The density of states near the Fermi level, mean nearest-neighbour distance, work function and surface energy of films with (101) faces

Listed below are 11 films with (101) faces with their density of states near the Fermi level, mean nearest-neighbour distance, work function and surface energy, each worked out in VASP with PBEsol.

| crystal | crystal structure | film | DOS within 0.2 eV of the Fermi level (states/eV per atom) | mean nearest-neighbour distance (Å) | work function (eV) | surface energy (J/m²) |
|---|---|---|---|---|---|---|
| Pt2Si(101) | I4/mmm | 9.8 Å | 0.281 | 2.39 | 5.044 | 1.5 |
| ZnIn2(101) | I4/mcm | 6.3 Å | 0.519 | 2.78 | 4.123 | 0.6 |
| PdPb2(101) | I4/mcm | 8.9 Å | 0.556 | 2.83 | 4.032 | 0.6 |
| RhPb2(101) | I4/mcm | 8.8 Å | 0.570 | 2.76 | 4.091 | 0.7 |
| Fe2B(101) | I4/mcm | 6.4 Å | 0.848 | 2.05 | 4.413 | 3.1 |
| FePt(101) | P4/mmm | 6.5 Å | 0.926 | 2.61 | 5.139 | 2.1 |
| NiMo(101) | P4/mmm | 6.4 Å | 1.046 | 2.56 | 5.033 | 2.6 |
| CuIr2(101) | I4/mcm | 7.1 Å | 1.109 | 2.49 | 4.800 | 1.5 |
| Ta2Be(101) | I4/mcm | 5.7 Å | 1.145 | 2.44 | 4.215 | 3.1 |
| CoMo2(101) | I4/mcm | 5.5 Å | 1.379 | 2.41 | 4.613 | 3.3 |
| NiRu(101) | P4/mmm | 10.5 Å | 1.450 | 2.50 | 5.233 | 2.4 |

As a rule of thumb, the mean nearest-neighbour distance tends to be smaller where the surface energy is higher. There are exceptions. Not every crystal fits, though. NiMo(101) has a higher surface energy than Pt2Si(101) (2.6 J/m² against 1.5 J/m²), yet a larger mean nearest-neighbour distance (2.56 Å against 2.39 Å).